Crystals that contain niobium: minimum direct gaps

The minimum direct gaps shown below were computed for 10 crystals that contain niobium using TASK in VASP. Structural relaxation had been carried out beforehand with r2SCAN, and these structures were used without change. The mean atomic mass simply reflects the formula of each crystal and is not a calculated result.

| crystal | structure | mean atomic mass (u) | minimum direct gap (eV) |
|---|---|---|---|
| CsNbO3 | P4mm | 54.8 | 3.5 |
| MgNb2S4 | Pnnm | 48.3 | 1.4 |
| NbInO4 | I-4m2 | 45.3 | 3.3 |
| Li2TaNbO6 | R3 | 38.4 | 4.6 |
| NbGaO4 | I-4m2 | 37.8 | 2.9 |
| ScNbO4 | P2/c | 33.6 | 4.5 |
| NaNbO3 | P4mm | 32.8 | 3.5 |
| CaNbVO6 | Cm | 31.1 | 3.2 |
| NbAlO4 | I-4m2 | 30.6 | 2.7 |
| NbAlO4 | P2/c | 30.6 | 4.3 |

For these crystals, the minimum direct gap and the mean atomic mass appear to vary independently of one another. Of all entries, Li2TaNbO6 shows the largest minimum direct gap and MgNb2S4 the smallest. In the sequence NbAlO4 (I-4m2) 2.7 eV, NbGaO4 2.9 eV, NbInO4 3.3 eV, where only one element changes down a group, each step brings an increase in minimum direct gap.